### Calculated density and volume per atom for crystals that contain tin

This table covers 11 crystals that contain tin. Their density and volume per atom come from PET-OMat-S calculations run in UPET. Of the quantities shown, the mean atomic mass is the one set by the formula alone.

```
crystal    structure  density (g/cm³)  volume per atom (Å³)  mean atomic mass (u)
SnO2          P6_322              3.4                 24.71                  50.2
Si4Ge3Sn          Pm              4.0                 23.31                  56.1
Si3SnO8         C2/m              5.1                  9.07                  27.6
SnO2            C2/m              5.7                 14.59                  50.2
SiSn4C3         Pmm2              5.8                 19.35                  67.4
ZnCdSn2O6         Cm              6.0                 14.10                  51.1
MnSn3Te4       Pm-3m              6.2                 30.96                 115.2
In2CuSnO6      P-6m2              6.5                 12.98                  50.8
SnPb3S4        Pm-3m              6.8                 26.56                 108.6
MnAlNiSn       F-43m              6.9                 15.71                  64.8
ZrSnPb2O6       Amm2              8.1                 14.69                  72.0
```

Of all entries, MnSn3Te4 reaches the largest volume per atom (30.96 Å³) and Si3SnO8 the smallest (9.07 Å³). The mean atomic mass and the volume per atom mostly rise together across the table.

Compare ZrSnPb2O6 with SnO2 (P6_322): the mean atomic mass is 72.0 u against 50.2 u, while the volume per atom is 14.69 Å³ against 24.71 Å³, so ZrSnPb2O6 has the smaller volume per atom despite the higher mean atomic mass. Split by whether they contain oxygen, the crystals differ in mean volume per atom: 15.02 Å³ for those 6, 23.18 Å³ for the others. For SnO2 (P6_322), the mean atomic mass is 50.2 u and the volume per atom 24.71 Å³. For In2CuSnO6, these are 50.8 u and 12.98 Å³, close in the first but not in the second.